**Maximum zone-centre phonon frequencies without LO shift across crystals that contain palladium**

I ran CHGNet 0.3.0 calculations in the chgnet package for 9 crystals that contain palladium. The table gives their maximum zone-centre phonon frequencies without LO shift. The mean atomic mass is simply taken from the composition.

```
crystal      structure  max. phonon at Γ, no LO shift (cm⁻¹)  mean atomic mass (u)
BaPd2P2         P4/mmm                                297.21                    82
Mg2Pd     antifluorite                                197.12                    52
BaSrPdO3          Imm2                                521.32                    63
MgPd         CsCl type                                138.92                    65
PdPt            P4/mmm                                142.66                   151
Cu3Pd       Cu3Au type                                190.98                    74
FePd3       Cu3Au type                                167.44                    94
CoPdO2            R-3m                                469.69                    49
PdBi         NiAs type                                121.49                   158
```

The highest maximum zone-centre phonon frequency without LO shift belongs to BaSrPdO3, with 521.32 cm⁻¹. The lowest belongs to PdBi, with 121.49 cm⁻¹. Mean atomic mass and maximum zone-centre phonon frequency without LO shift mostly move in opposite directions. Where the mean atomic mass is higher, the maximum zone-centre phonon frequency without LO shift is usually lower. Against this, BaPd2P2 has a higher mean atomic mass than MgPd (82 u against 65 u). Its maximum zone-centre phonon frequency without LO shift, 297.21 cm⁻¹, is higher than that of MgPd, 138.92 cm⁻¹.